Below you'll find the density, formation energy and volume per atom of 17 crystals that contain caesium. Everything was calculated in UPET at the PET-OMAD-S level. The mean atomic mass follows directly from the chemical formula, so no calculation was needed for it.

```
crystal	structure	density (g/cm³)	mean atomic mass (u)	formation energy (eV/atom)	volume per atom (Å³)
CsLi3S2	P-3m1	1.933	36	-1.0086	31.197
CsK3H4	Pm-3m	2.132	32	-0.1859	24.752
CsKMgS2	P-4m2	2.918	52	-0.8754	29.644
CsK3I4	Pm-3m	3.347	95	-1.5839	46.999
Cs2Sr2Br3Cl3	P-4m2	3.421	79	-2.2146	38.202
Cs2ScTlCl6	P4/mmm	3.751	73	-1.7756	32.219
Cs3SrPb2Cl9	P-3m1	3.785	81	-1.7974	35.674
CsInS2	I-42d	4.134	78	-0.9424	31.316
CsPbCl3	cubic perovskite	4.183	89	-1.5399	35.443
Cs3AuSe	P6_3/mmc	4.252	135	-0.5213	52.694
CsNaPb2Br6	P4/mmm	4.350	105	-1.2368	40.068
CsBSe3	P2_1/c	4.482	76	-0.5834	28.206
CsRbTiI3Br3	C2	4.497	99	-1.4502	36.376
CsSnI2Br	P4/mmm	4.501	117	-1.1617	43.189
CsGaSe3	P2_1/c	4.660	88	-0.7733	31.323
CsRbPb2I6	P4/mmm	4.766	139	-1.0888	48.575
CsPbI3	cubic perovskite	4.920	144	-1.1212	48.662
```

In most cases, a crystal with a higher density also has a higher mean atomic mass. One exception is CsBSe3 against CsK3I4: CsBSe3 has the higher density (4.482 g/cm³ versus 3.347 g/cm³), but its mean atomic mass is lower, 76 u versus 95 u.

Compare the volumes per atom: 46.999 Å³ for CsK3I4 and 28.206 Å³ for CsBSe3. That difference is the whole reason CsK3I4 comes out less dense, even though its atoms weigh more. If you split off the 3 crystals that contain potassium, their average density is 2.799 g/cm³, compared with 4.117 g/cm³ for the others.